Unnamed-code calculations with r2SCAN+D4 gave the band gap and volume per atom of the 10 crystals that contain sulfur tabulated below. The formula, not the calculation, gives the mean atomic mass.

```
crystal   structure  mean atomic mass (u)  band gap (eV)  volume per atom (Å³)
Mg5ZnS6          R3                 31.61           3.88                 21.93
BiSI           Pnma                122.65           2.16                 31.49
GaS        P6_3/mmc                 50.89           1.92                 21.63
ZnCd3S4       P-43m                 66.36           1.77                 23.53
Al4Se3S        P3m1                 47.11           1.64                 24.30
Cu2SiS3      Cmc2_1                 41.89           1.55                 17.22
MgS2           R-3m                 29.48           1.37                 20.27
InAgS2         R-3m                 71.70           0.38                 19.66
Zn3In2S6       P3m1                 56.19           0.33                 21.33
CuS        P4_2/mmc                 47.80           0.00                 17.59
```

Where the volume per atom is larger, the band gap is mostly larger as well. The tendency fails for Zn3In2S6 compared with Cu2SiS3: volume per atom 21.33 Å³ against 17.22 Å³, yet band gap 0.33 eV against 1.55 eV, so its band gap is smaller despite its larger volume per atom. For Mg5ZnS6 the volume per atom is 21.93 Å³ and the band gap is 3.88 eV. For GaS they are 21.63 Å³ and 1.92 eV, so only the band gap differs clearly.